## Calculated volume per atom and density for crystals that contain indium

Table lists 12 crystals that contain indium with volume per atom and density, calculated with SevenNet-l3i5+D3(BJ) in SevenNet 0.13.0. Mean atomic mass is not a calculated result. It follows from the formula.

```
crystal       structure  volume per atom (Å³)  mean atomic mass (u)  density (g/cm³)
Na2InH4ClO4      P4/nmm                 13.14                 22.02              2.8
ScAl2InO6            R3                 10.08                 30.97              5.1
Al3Ga2InN6         P31m                 11.55                 34.94              5.0
AlIn3P2O10           P1                 12.63                 37.09              4.9
YScInN3            Imm2                 12.86                 48.45              6.3
MgIn2S4          P6_3mc                 23.40                 54.60              3.9
Al3InAs4             Cm                 24.21                 61.93              4.2
AlIn2AsP2            Cm                 24.63                 65.58              4.4
AlGa2InSbAs3         Cm                 25.90                 78.47              5.0
GaInAs2           P-4m2                 25.71                 83.60              5.4
In2SeS            P-6m2                 28.09                 85.17              5.0
InBi2SbTe4S2         Pm                 28.95                122.91              7.0
```

Crystals with a higher mean atomic mass mostly have a larger volume per atom as well. Counterexample: mean atomic mass of Al3Ga2InN6 is higher than that of Na2InH4ClO4 (34.94 u, 22.02 u), yet the volume per atom of Al3Ga2InN6 is smaller (11.55 Å³, 13.14 Å³).